Electron affinity, ionisation energy and minimum direct gap for sheets that contain selenium

For 14 sheets that contain selenium we calculated the electron affinity, ionisation energy and minimum direct gap with HSE06@PBE in GPAW 26.7.0. The values are set out in the following table. The geometries used here are those obtained from an earlier relaxation with PBE+D3(BJ).

```
crystal                        form  electron affinity (eV)  ionisation energy (eV)  minimum direct gap (eV)
Hf3SeS5                single layer                   4.731                    6.57                      2.0
SrSbSe3                    2 layers                   4.396                    6.44                      2.4
ZnCd3Se4                   3 layers                   4.415                    6.32                      1.9
Hf4PtSe2S8             single layer                   4.713                    6.32                      1.8
Bi2Se2S                single layer                   4.797                    6.31                      1.7
SnSe2                      4 layers                   5.154                    6.29                      1.5
ZrHf2Se3S3             single layer                   4.717                    6.23                      1.7
HfSnSe4                    2 layers                   4.963                    6.19                      1.7
ZrHfSe3S                   2 layers                   4.827                    6.07                      1.3
GaSe        turned 180°, Se over Se                   3.583                    6.04                      2.5
InSe        turned 180°, Se over In                   4.374                    6.03                      1.7
Bi4Se3S3                   2 layers                   4.999                    5.96                      1.0
PtSe2                  single layer                   4.118                    5.94                      2.2
WSe2           parallel, Se over Se                   3.304                    5.26                      2.3
```

For minimum direct gap, the extremes are GaSe at 2.5 eV and Bi4Se3S3 at 1.0 eV, the former being the largest and the latter the smallest in the table. Broadly, minimum direct gap and electron affinity move in opposite directions: where the minimum direct gap is larger, the electron affinity is usually smaller. Hf3SeS5 and InSe are an exception: the minimum direct gap of Hf3SeS5 is larger (2.0 eV against 1.7 eV), but its electron affinity of 4.731 eV is larger than that of InSe (4.374 eV). The 6 crystals that contain sulfur have a mean minimum direct gap of 1.6 eV, against 2.0 eV for the remainder.